Gap between filled and empty levels and substitution energy of caesium-doped crystals

For 12 caesium-doped crystals, the gap between filled and empty levels and substitution energy were calculated with r2SCAN using VASP, and the results are given below.

| crystal | crystal structure | defect | gap between filled and empty levels (eV) | substitution energy (eV) |
|---|---|---|---|---|
| RbZn4As3 | P4/mmm | Cs-doped, cell of 32 atoms | 0.24 | -0.08 |
| Ba2ZrO4 | I4/mmm | Cs-doped, cell of 35 atoms | 0.00 | 4.82 |
| BaWO4 | I4_1/a | Cs-doped, cell of 24 atoms | 0.00 | 6.23 |
| Rb2TeBr6 | Fm-3m | Cs-doped, cell of 36 atoms | 2.14 | -0.25 |
| K2Na3Br5 | I4/mmm | Cs-doped, cell of 50 atoms | 4.76 | 0.42 |
| Ba3Si4 | P4_2/mnm | Cs-doped, cell of 28 atoms | 0.00 | 2.13 |
| K4ZnAsP | R3m | Cs-doped, cell of 28 atoms | 1.17 | 0.18 |
| K3Nb3B2O12 | P31m | Cs-doped, cell of 40 atoms | 2.97 | 0.48 |
| BaY2O4 | spinel | Cs-doped, cell of 56 atoms | 0.00 | 5.42 |
| RbScCdN2 | P-4m2 | Cs-doped, cell of 30 atoms | 0.65 | 0.01 |
| Rb2SnBr6 | Fm-3m | Cs-doped, cell of 36 atoms | 1.70 | -0.22 |
| Ba2MgAs2 | Cmc2_1 | Cs-doped, cell of 30 atoms | 0.00 | 2.82 |

- Of the entries, 3 contain potassium. Their mean gap between filled and empty levels was 2.97 eV, compared with 0.53 eV for the others.
- Substitution energy and gap between filled and empty levels tended to move in opposite directions: where the substitution energy was higher, the gap between filled and empty levels was mostly smaller.
- Cs-doped K3Nb3B2O12 was an exception when compared with Cs-doped RbZn4As3. Its substitution energy was higher, 0.48 eV against -0.08 eV, and yet its gap between filled and empty levels was larger, 2.97 eV against 0.24 eV.
- A further case was recorded for Cs-doped K2Na3Br5 and Cs-doped Rb2SnBr6: although the substitution energy of Cs-doped K2Na3Br5 (0.42 eV) was higher than that of Cs-doped Rb2SnBr6 (-0.22 eV), the gap between filled and empty levels of Cs-doped K2Na3Br5 (4.76 eV) was larger than that of Cs-doped Rb2SnBr6 (1.70 eV).

The pure elements served as the reservoir for exchanged atoms, and the defects were neutral.